Below are 8 crystals of space group R3m with their formation energy and density of states near the Fermi level. All values were calculated with PBEsol using Quantum ESPRESSO 7.5.

| crystal | formation energy (eV/atom) | DOS within 0.2 eV of the Fermi level (states/eV per atom) |
|---|---|---|
| VMo2Si2N5 | -0.6326 | 0.44 |
| Ge4SnPb4C | 0.5614 | 0.21 |
| Al2CuAg2 | -0.0338 | 0.23 |
| Zr3HfWC5 | -0.7619 | 0.23 |
| Zn2Sn2C3 | 0.8812 | 0.15 |
| Ge2Sn5C3 | 0.5678 | 0.22 |
| BaNiCu2 | 0.0031 | 0.56 |
| Si4Pb | 0.2782 | 0.15 |

On average, the density of states near the Fermi level is 0.20 states/eV per atom for the 4 crystals that contain carbon and 0.35 states/eV per atom for the rest. Crystals with a higher formation energy tend to have a lower density of states near the Fermi level. Not every pair fits. The formation energy of BaNiCu2 is higher than that of Zr3HfWC5 (0.0031 eV/atom against -0.7619 eV/atom), and still the density of states near the Fermi level of BaNiCu2 is higher (0.56 states/eV per atom against 0.23 states/eV per atom).